Calculations with PBE+D3(BJ), carried out in PySCF, gave the effective hole mass and band gap of 6 crystals that contain selenium shown in the table. The geometries used here were taken from earlier relaxations with PBEsol. The values of mean atomic mass were taken from the formulas and were not part of the computed results.

| crystal | hole mass (mₑ) | mean atomic mass (u) | band gap (eV) |
|---|---|---|---|
| Li8SeO3 (Pm-3m) | 0.92 | 15 | 2.8 |
| Li8Se3O (Pm-3m) | 0.85 | 26 | 2.5 |
| Li4SeS (R-3m) | 0.63 | 23 | 3.4 |
| Cd3PbTe2Se2 (Cm) | 0.50 | 120 | 0.8 |
| Ba4SeS3 (Pm-3m) | 0.46 | 91 | 2.1 |
| Ba4Se3S (Pm-3m) | 0.43 | 102 | 2.0 |

The band gap tended to be smaller where the mean atomic mass was higher, with some exceptions. Compared with Li8SeO3, Li4SeS had a higher mean atomic mass (23 u against 15 u) but a larger band gap (3.4 eV against 2.8 eV), contrary to the trend. Grouping the crystals showed that the 3 that contain lithium had an average band gap of 2.9 eV, while the remaining ones had an average of 1.6 eV.